**Table of minimum optical phonon frequency and density for crystals that contain silver**

The minimum optical phonon frequency and density below were calculated for 8 crystals that contain silver with PET-OMAD-S, using UPET.

| crystal | min. optical phonon at Γ (cm⁻¹) | density (g/cm³) |
|---|---|---|
| LiAg7 (Fm-3m) | 71 | 9.7 |
| AgMo3 (Cu3Au type) | 134 | 10.7 |
| Ag2SnBr6 (Fm-3m) | -88 | 5.3 |
| InAgSe2 (I4/mcm) | -62 | 7.0 |
| Mg2AlAgTe4 (I-42m) | 41 | 4.6 |
| Ag4SiGeSb4 (Amm2) | -42 | 7.3 |
| Ag2Au (CdI2 type) | 59 | 13.7 |
| Li2AgAu (Heusler) | 89 | 9.1 |

Ag2Au tops the table in density with 13.7 g/cm³, while Mg2AlAgTe4 is at the bottom with 4.6 g/cm³. On the whole, the density is higher where the minimum optical phonon frequency is higher. Not all crystals follow this. Mg2AlAgTe4 has a higher minimum optical phonon frequency than InAgSe2 (41 cm⁻¹ against -62 cm⁻¹) but a lower density (4.6 g/cm³ against 7.0 g/cm³). Likewise, Li2AgAu has a higher minimum optical phonon frequency than Ag2Au (89 cm⁻¹ against 59 cm⁻¹), yet its density is lower, at 9.1 g/cm³ against 13.7 g/cm³.

In this table a negative frequency denotes an imaginary mode. Its presence means the structure is unstable as given.